The table below lists the maximum gap near the Fermi level, change in volume per atom and distance to the site's neighbours of 7 point defects in crystals that contain strontium. I calculated all values with PBEsol in the unnamed code.

| crystal | crystal structure | defect | max. gap near the Fermi level (eV) | change in volume (%) | mean distance to neighbours (Å) |
|---|---|---|---|---|---|
| SrS3 | Aea2 | 12.5% Lu | 0.5 | -2.9 | 2.9839 |
| SrN6 | Fddd | Si-doped, cell of 42 atoms | 1.3 | 2.4 | 1.6614 |
| BaSrTi2O6 | Cm | K-doped, cell of 40 atoms | 2.1 | -0.7 | 2.8301 |
| KSrCO3F | P-6m2 | P-doped, cell of 42 atoms | 2.3 | 4.3 | 1.7637 |
| Sr4SnO6 | R-3c | Sb-doped, cell of 44 atoms | 2.5 | 0.8 | 2.1522 |
| Sr3V2O8 | R-3m | 25% Sn | 3.2 | 3.0 | 1.9331 |
| SrMoO4 | I4_1/a | Ba-doped, cell of 48 atoms | 3.7 | 1.7 | 2.6748 |

The distance to the site's neighbours and the change in volume per atom tend to move in opposite directions: where the distance to the site's neighbours is larger, the change in volume per atom is mostly smaller. Not every pair follows this. For P-doped KSrCO3F the distance to the site's neighbours is 1.7637 Å and for Si-doped SrN6 it is 1.6614 Å, so P-doped KSrCO3F has the larger distance to the site's neighbours, yet the change in volume per atom of P-doped KSrCO3F, 4.3 %, is larger than that of Si-doped SrN6, 2.4 %. I find the largest distance to the site's neighbours for SrS3 with 12.5% Lu (2.9839 Å) and the smallest for Si-doped SrN6 (1.6614 Å).